Crystals of three elements: density of states near the Fermi level and degree of spin polarisation near the Fermi level

The table holds density of states near the Fermi level and degree of spin polarisation near the Fermi level for 10 crystals of three elements. The values come from BLYP calculations run in SIESTA. All calculations use structures relaxed earlier with PBEsol. Unlike the other columns, the mean atomic mass needs no calculation beyond the formula.

\begin{tabular}{lrrrr}
\hline
crystal & structure & mean atomic mass (u) & DOS within 0.2 eV of the Fermi level (states/eV per atom) & degree of spin polarisation (\%) \\
\hline
Fe2NiPt & Pmmm & 91.37 & 0.59 & 46.3 \\
FeNiPd & Imm2 & 73.65 & 0.69 & 60.1 \\
Fe3CoPd2 & P3m1 & 73.22 & 1.07 & 69.7 \\
Fe3CoPt2 & P3m1 & 102.77 & 1.10 & 65.7 \\
FeCoNi & I4mm & 57.82 & 1.10 & 67.5 \\
CoIr2Ru2 & R3m & 129.10 & 1.12 & 9.1 \\
NiMoSi & half-Heusler & 60.91 & 1.12 & 16.3 \\
CoNiRu2 & P3m1 & 79.94 & 1.20 & 19.1 \\
Fe3CoNi2 & P3m1 & 57.31 & 1.29 & 0.8 \\
Ti2CoCu & P4/mmm & 54.55 & 1.29 & 1.2 \\
\hline
\end{tabular}

Degree of spin polarisation near the Fermi level ranges from 0.8 % for Fe3CoNi2 to 69.7 % for Fe3CoPd2. Crystals with a higher density of states near the Fermi level mostly have a lower degree of spin polarisation near the Fermi level. FeCoNi and Fe2NiPt do not fit. The density of states near the Fermi level is higher for FeCoNi (1.10 states/eV per atom against 0.59 states/eV per atom), while the degree of spin polarisation near the Fermi level of FeCoNi is higher (67.5 % against 46.3 %). In the series Fe3CoNi2 0.8 %, Fe3CoPd2 69.7 %, Fe3CoPt2 65.7 %, the degree of spin polarisation near the Fermi level shows no steady trend down the group. The 6 crystals that contain iron have a mean degree of spin polarisation near the Fermi level of 51.7 %, the others one of 11.4 %.